# Crystals that contain sulfur: calculated Fermi velocity and density of states near the Fermi level

We computed the Fermi velocity and density of states near the Fermi level of 8 crystals that contain sulfur with rSCAN in GPAW. The values are listed below. We did not relax the structures again. They had already been relaxed with PBE+D3(BJ).

```
crystal,structure,mean Fermi velocity (×10⁵ m/s),DOS within 0.2 eV of the Fermi level (states/eV per atom)
NbTeS,R3m,2.097,1.0
TiSeS,P3m1,3.567,0.2
NbS2,R3m,2.430,0.9
NbS2,CdI2 type,5.009,0.5
TaS2,R3m,2.839,0.7
VS2,CdI2 type,3.402,0.7
NbSeS,R3m,2.470,0.8
HfTeS,P3m1,3.566,0.2
```

Looking down the table, one sees that the density of states near the Fermi level mostly runs opposite to the Fermi velocity: crystals with a higher Fermi velocity usually have a lower density of states near the Fermi level. The trend does not hold for NbS2 (CdI2 type) and HfTeS. Although NbS2 (CdI2 type) has the higher Fermi velocity of the two (5.009 ×10⁵ m/s against 3.566 ×10⁵ m/s), its density of states near the Fermi level is higher than that of HfTeS (0.5 states/eV per atom against 0.2 states/eV per atom). For the 4 crystals that contain niobium, the mean density of states near the Fermi level comes to 0.8 states/eV per atom. The other crystals give a mean of 0.4 states/eV per atom.